All values in the table were calculated with r2SCAN using the unnamed code. They cover the work function, surface energy and mean nearest-neighbour distance of 12 films with (111) faces.

| crystal | crystal structure | film | work function (eV) | surface energy (J/m²) | mean nearest-neighbour distance (Å) |
|---|---|---|---|---|---|
| CeAl3(111) | Cu3Au type | 5.0 Å | 3.215 | 1.2 | 2.860 |
| CoSi2(111) | fluorite | 18.6 Å | 5.253 | 1.7 | 2.291 |
| NbCd3(111) | Cu3Au type | 12.2 Å | 4.130 | 1.5 | 2.961 |
| Mo(111) | bcc | 9.9 Å | 4.036 | 3.2 | 2.576 |
| Ir(111) | fcc | 13.3 Å | 5.517 | 2.4 | 2.688 |
| YB6(111) | Pm-3m | 7.0 Å | 4.687 | 1.4 | 1.796 |
| Ac3La(111) | Cu3Au type | 9.4 Å | 2.958 | 0.6 | 3.870 |
| YPb3(111) | Cu3Au type | 11.3 Å | 3.720 | 0.4 | 3.224 |
| TiPt3(111) | Cu3Au type | 13.5 Å | 5.277 | 1.8 | 2.659 |
| Ti3Ag(111) | Cu3Au type | 11.7 Å | 4.229 | 1.8 | 2.836 |
| LaPd3(111) | Cu3Au type | 4.9 Å | 3.250 | 1.1 | 2.829 |
| LiAl3(111) | Cu3Au type | 16.3 Å | 3.909 | 0.9 | 2.789 |

A higher surface energy mostly goes with a larger work function. Mo(111) has a higher surface energy than CoSi2(111), 3.2 J/m² against 1.7 J/m², but a smaller work function, 4.036 eV against 5.253 eV. This runs against the trend. The surface energy ranges from 0.4 J/m² for YPb3(111) to 3.2 J/m² for Mo(111).